Volume per atom, lattice parameter b, formation energy and band gap for a set of crystals of space group I2_12_12_1

The table below lists the volume per atom, lattice parameter b, formation energy and band gap of 12 crystals of space group I2_12_12_1, as calculated with PBE in VASP.

| crystal | volume per atom (Å³) | b (Å) | formation energy (eV/atom) | band gap (eV) |
|---|---|---|---|---|
| ZnPbAsP | 26.15 | 5.92 | -0.02 | 0.000 |
| AlGaBiSb | 31.74 | 6.34 | -0.06 | 0.000 |
| CdSnAsP | 27.78 | 6.12 | -0.12 | 0.000 |
| Zn3Sn2PbAs5P | 26.22 | 5.97 | -0.13 | 0.000 |
| ZnGeAsP | 21.95 | 5.64 | -0.19 | 0.552 |
| ZnSnAsP | 24.72 | 5.83 | -0.19 | 0.172 |
| ZnSiAsP | 20.74 | 5.57 | -0.25 | 1.202 |
| GaAuSeS | 23.53 | 5.86 | -0.34 | 0.000 |
| AlGa3As2P2 | 22.22 | 5.62 | -0.42 | 1.142 |
| GaAgSeS | 23.83 | 5.99 | -0.48 | 0.599 |
| AlGaPN | 15.34 | 5.04 | -0.58 | 1.791 |
| ZnCdSeS | 24.67 | 5.85 | -0.68 | 1.013 |

In general, a larger volume per atom goes together with a larger lattice parameter b in this set, although the relation is not strict. One departure from this pattern concerns ZnPbAsP and GaAgSeS. The volume per atom of ZnPbAsP is larger (26.15 Å³ against 23.83 Å³), while its lattice parameter b is smaller (5.92 Å against 5.99 Å). The largest volume per atom in the table belongs to AlGaBiSb (31.74 Å³), the smallest to AlGaPN (15.34 Å³). The volume per atom increases monotonically through the series ZnSiAsP 20.74 Å³, ZnGeAsP 21.95 Å³, ZnSnAsP 24.72 Å³, ZnPbAsP 26.15 Å³, in which one element descends its group.

It is generally the case that PBE slightly overestimates volumes and therefore slightly underestimates densities.